# Band gaps of crystals of space group Pm that contain carbon

None of the values below were measured. The band gaps of these 7 crystals of space group Pm that contain carbon were calculated with LAK in VASP. These values rest on structures that had already been relaxed with a different method, PBE. The mean atomic mass is not a result of the calculations. It follows directly from the chemical formula.

```
crystal      mean atomic mass (u)  band gap (eV)
GeSn2C                         81          0.000
Ge6SnC                         71          0.000
Si4Sn3C                        60          0.348
Si3Ge2PbC2                     58          0.000
Si2GeSn2CN8                    35          1.546
SiGeSn2C2N8                    34          1.432
GeSn2C3N8                      33          1.103
```

As a rule, the mean atomic mass falls as the band gap rises in this table. Not every pair fits. With a band gap of 1.546 eV, Si2GeSn2CN8 is ahead of GeSn2C3N8 at 1.103 eV, but its mean atomic mass of 35 u is higher than the 33 u of GeSn2C3N8. For band gap, the 3 crystals that contain nitrogen average 1.360 eV, against 0.087 eV for the others.

Whether all of these crystals can be made is a question such calculations do not answer, and a few exist only on paper.